Table of longitudinal speed of sound, Poisson's ratio and transverse speed of sound for a set of crystals of three elements

Calculations with PBEsol in VASP have now been completed for 10 crystals of three elements, and the table presents the resulting longitudinal speed of sound, Poisson's ratio and transverse speed of sound.

| crystal | longitudinal speed of sound (km/s) | Poisson's ratio | transverse speed of sound (km/s) |
|---|---|---|---|
| LiAuI2 (R3m) | 2.35 | 0.389 | 1.00 |
| CsRb3H4 (Pm-3m) | 2.80 | 0.209 | 1.69 |
| CdPtF6 (R-3) | 2.83 | 0.281 | 1.56 |
| ZnCdSe2 (Cm) | 3.90 | 0.345 | 1.90 |
| CdCuO2 (P4/mmm) | 5.31 | 0.367 | 2.28 |
| Ta4As3P (C2) | 5.32 | 0.265 | 3.01 |
| TiWN (P4/nmm) | 5.90 | 0.312 | 3.08 |
| VMoC (P3m1) | 7.79 | 0.254 | 4.47 |
| Zr3Si3N8 (R-3m) | 8.15 | 0.340 | 4.01 |
| MgSiN2 (P3m1) | 9.35 | 0.279 | 5.18 |

Crystals with a higher transverse speed of sound tend to have a higher longitudinal speed of sound as well, although the relation is not strict. CsRb3H4 and CdPtF6 form an exception: the higher transverse speed of sound belongs to CsRb3H4 (1.69 km/s, compared with 1.56 km/s), whereas its longitudinal speed of sound (2.80 km/s) is lower than that of CdPtF6 (2.83 km/s).

The highest transverse speed of sound in the table belongs to MgSiN2 (5.18 km/s), the lowest to LiAuI2 (1.00 km/s). A distinction can be drawn between the 3 crystals that contain nitrogen, with a mean transverse speed of sound of 4.09 km/s, and the rest, with 2.27 km/s.